For this table we took 10 crystals of space group P4/mmm and ran r2SCAN calculations in the unnamed code to get their density and formation energy.

| crystal | density (g/cm³) | formation energy (eV/atom) |
|---|---|---|
| NbMo2 | 9.656 | -0.109 |
| TiAl2W | 7.609 | -0.174 |
| TiAl3 | 3.312 | -0.184 |
| LiLa2MgAg4 | 6.511 | -0.210 |
| Li4Cd2CS2 | 3.897 | -0.354 |
| Ti4Al5Ag | 4.481 | -0.384 |
| ScRuBi2O6 | 8.599 | -1.554 |
| K2OsMoO6 | 6.445 | -1.847 |
| Ba2SnPbO6 | 7.740 | -2.172 |
| La2YTi3O9 | 6.068 | -3.408 |

NbMo2 stood out with the highest density of the set, 9.656 g/cm³, and TiAl3 with the lowest density, 3.312 g/cm³. The densities and formation energies in the table did not line up in any clear way. With almost equal densities (7.609 g/cm³ for TiAl2W, 7.740 g/cm³ for Ba2SnPbO6), the two still differed clearly in formation energy, -0.174 eV/atom against -2.172 eV/atom.